# The density and formation energy of crystals of space group R-3m from calculation

For 10 crystals of space group R-3m, the density and formation energy given below were calculated with PBEsol in VASP 6.6.1. Unlike the other columns, the mean atomic mass comes from the formula, not from the calculations.

```json
[
  {"crystal": "Hg6As3P", "mean atomic mass (u)": 145.9, "density (g/cm³)": 9.41, "formation energy (eV/atom)": 0.329},
  {"crystal": "NiPt", "mean atomic mass (u)": 126.9, "density (g/cm³)": 16.21, "formation energy (eV/atom)": -0.047},
  {"crystal": "Hg5Se2S3", "mean atomic mass (u)": 125.7, "density (g/cm³)": 9.76, "formation energy (eV/atom)": -0.073},
  {"crystal": "Zn4CdAu2Pd", "mean atomic mass (u)": 109.3, "density (g/cm³)": 11.85, "formation energy (eV/atom)": -0.243},
  {"crystal": "LaIr3", "mean atomic mass (u)": 178.9, "density (g/cm³)": 16.37, "formation energy (eV/atom)": -0.493},
  {"crystal": "Hf3Si3N8", "mean atomic mass (u)": 52.3, "density (g/cm³)": 8.09, "formation energy (eV/atom)": -1.202},
  {"crystal": "Sr2TeS", "mean atomic mass (u)": 83.7, "density (g/cm³)": 4.46, "formation energy (eV/atom)": -1.925},
  {"crystal": "YScN2", "mean atomic mass (u)": 40.5, "density (g/cm³)": 5.28, "formation energy (eV/atom)": -1.939},
  {"crystal": "Hf3Ti2N5", "mean atomic mass (u)": 70.1, "density (g/cm³)": 11.02, "formation energy (eV/atom)": -1.949},
  {"crystal": "K5BrCl4", "mean atomic mass (u)": 41.7, "density (g/cm³)": 2.21, "formation energy (eV/atom)": -1.955}
]
```

The lowest formation energy, −1.955 eV/atom, belongs to K5BrCl4, and the highest, 0.329 eV/atom, to Hg6As3P. Crystals with a higher mean atomic mass tend to have a higher formation energy as well. Compared with NiPt, LaIr3 has a higher mean atomic mass (178.9 u against 126.9 u) but a lower formation energy (−0.493 eV/atom against −0.047 eV/atom), contrary to the trend.